## Calculated minimum direct gap, ionisation energy and electron affinity, films with (100) faces that contain oxygen

Here we collect minimum direct gap, ionisation energy and electron affinity of 8 films with (100) faces that contain oxygen, each value calculated with revPBE using GPAW. Before these calculations, another method, PBEsol, relaxes the crystal structures.

\begin{tabular}{lrrrrr}
\hline
crystal & crystal structure & film & minimum direct gap (eV) & ionisation energy (eV) & electron affinity (eV) \\
\hline
LaBiSe2O(100) & P4/nmm & 8.2 Å & 0.81 & 4.84 & 4.0 \\
Li3Al2GaO6(100) & C2/m & 4.3 Å & 2.34 & 4.38 & 2.0 \\
BaSrTiO4(100) & I4mm & 9.8 Å & 2.07 & 3.56 & 1.8 \\
SiO2(100) & rutile & 10.5 Å & 4.70 & 8.28 & 3.6 \\
ZrTiO4(100) & C2/m & 12.1 Å & 3.06 & 7.24 & 4.3 \\
HfO2(100) & – & 7 Å, O at the surface & 3.70 & 5.71 & 2.1 \\
TiO2(100) & P4\_2/mnm & 9.2 Å & 2.37 & 7.53 & 5.2 \\
Ga2O3(100) & C2/m & 6.0 Å & 2.36 & 6.91 & 4.6 \\
\hline
\end{tabular}

The table shows the minimum direct gap mostly following the ionisation energy: higher ionisation energy, larger minimum direct gap. Compare TiO2(100) with HfO2(100): the ionisation energy of TiO2(100) is higher (7.53 eV against 5.71 eV), and still its minimum direct gap is smaller, at 2.37 eV against 3.70 eV. SiO2(100) has the highest ionisation energy in the table, at 8.28 eV, and BaSrTiO4(100) the lowest, at 3.56 eV.